Crystals of space group I4_1/amd: transverse speed of sound, mean nearest-neighbour distance, density and shear modulus

We calculated the transverse speed of sound, mean nearest-neighbour distance, density and shear modulus of 8 crystals of space group I4_1/amd with PET-MAD-S 1.6, using UPET. The results are given in the table.

```
crystal	transverse speed of sound (km/s)	mean nearest-neighbour distance (Å)	density (g/cm³)	shear modulus (GPa)
WPbO4	1.54	1.908	7.3	17
NaAuS2	1.88	2.462	6.0	21
La2BiTe	1.72	3.278	7.2	21
SrWO4	2.08	1.902	5.5	24
GaCuTe2	2.03	2.771	7.1	29
CaWO4	2.40	1.874	5.3	30
TiO2	3.66	1.933	3.9	52
ZrTiC2	5.31	2.213	5.8	163
```

Where the shear modulus is higher, the transverse speed of sound is usually higher too. The tendency does not hold for GaCuTe2 and SrWO4. Although the shear modulus of GaCuTe2 is higher (29 GPa against 24 GPa), its transverse speed of sound is lower (2.03 km/s against 2.08 km/s). ZrTiC2 has the highest transverse speed of sound, at 5.31 km/s, and WPbO4 the lowest, at 1.54 km/s.